Films with (010) faces that contain sulfur and their minimum direct gap and ionisation energy

We calculated the minimum direct gap and ionisation energy of 11 films with (010) faces that contain sulfur with PBE0@PBE in GPAW. The results are collected in the table below. All structures had first been relaxed with PBE. The properties were then calculated with another method.

| crystal | crystal structure | film | minimum direct gap (eV) | ionisation energy (eV) |
|---|---|---|---|---|
| Ge2SnTe2S(010) | Cm | 6.3 Å | 1.8 | 5.3 |
| SnPb2SeS2(010) | Cm | 4.3 Å | 2.9 | 5.5 |
| Ge5Te3SeS(010) | Cm | 4.1 Å | 2.2 | 5.5 |
| Pb5SeS4(010) | C2/m | 4.3 Å | 3.2 | 5.7 |
| Na2Bi2TeS3(010) | Cm | 4.2 Å | 3.5 | 5.8 |
| BaSeS(010) | Cc | 4.9 Å | 3.5 | 6.3 |
| Ga4Se5S(010) | – | 12 Å, S at the surface | 2.9 | 6.5 |
| ZnCd2Te2S(010) | Cm | 4.4 Å | 3.7 | 6.5 |
| Zn2SeS(010) | Pmc2_1 | 20.5 Å | 3.3 | 6.8 |
| AlAgSeS(010) | Cc | 8.3 Å | 3.6 | 6.9 |
| Cd4SeS3(010) | Cm | 6.4 Å | 3.5 | 7.0 |

The largest minimum direct gap in the table belongs to ZnCd2Te2S(010) (3.7 eV), and the smallest to Ge2SnTe2S(010) (1.8 eV). Crystals with a higher ionisation energy mostly have a larger minimum direct gap as well. This is a tendency, not a strict rule. Cd4SeS3(010) and ZnCd2Te2S(010) do not follow this tendency. Cd4SeS3(010) has the higher ionisation energy (7.0 eV against 6.5 eV), but its minimum direct gap is smaller (3.5 eV against 3.7 eV).